# Computed density and band gap of crystals of space group Amm2

We compute the density and band gap of 8 crystals of space group Amm2 with BEEF-vdW, using VASP, and collect the results in the table. The column for mean atomic mass follows directly from each formula and involves no calculation of the crystal.

| crystal | density (g/cm³) | band gap (eV) | mean atomic mass (u) |
|---|---|---|---|
| PtRu2W | 16.148 | 0.0 | 145 |
| W2SiGe3 | 11.327 | 0.0 | 102 |
| Ti2TaPd3Ge3 | 9.352 | 0.0 | 90 |
| Ti2Pd3MoGe3 | 8.475 | 0.0 | 81 |
| Al3InSb4 | 4.419 | 0.6 | 85 |
| Al3InN4 | 4.371 | 1.9 | 31 |
| Al3InAs4 | 4.087 | 1.0 | 62 |
| Al3InP4 | 2.994 | 1.6 | 40 |

The mean band gap reaches 1.3 eV among the 4 crystals that contain indium and 0.0 eV among the rest. Where the band gap is larger, the mean atomic mass is usually lower. Al3InSb4 and Ti2Pd3MoGe3 run against this tendency: Al3InSb4 has the larger band gap of the two (0.6 eV against 0.0 eV), yet its mean atomic mass, 85 u, is higher than that of Ti2Pd3MoGe3, 81 u.